This page collects the longitudinal speed of sound and transverse speed of sound of 6 crystals with the rock-salt structure, as calculated with rev-vdW-DF2 in Quantum ESPRESSO 7.5. The column for mean atomic mass is derived from the formula alone and is not a calculated result.

| crystal | longitudinal speed of sound (km/s) | transverse speed of sound (km/s) | mean atomic mass (u) |
|---|---|---|---|
| CO | 10.730 | 6.5 | 14.00 |
| GeS | 5.475 | 3.4 | 52.34 |
| CdO | 4.975 | 2.4 | 64.20 |
| PbS | 3.622 | 2.1 | 119.63 |
| PbSe | 3.300 | 1.9 | 143.09 |
| PbTe | 3.080 | 1.8 | 167.40 |

- If the table is put in ascending order of mean atomic mass, it is in descending order of longitudinal speed of sound, without a single exception.
- The longitudinal speed of sound is highest for CO and lowest for PbTe, at 10.730 km/s and 3.080 km/s respectively.
- The longitudinal speed of sound decreases step by step along PbS 3.622 km/s, PbSe 3.300 km/s, PbTe 3.080 km/s, in which one element is replaced by the one below it in the same group.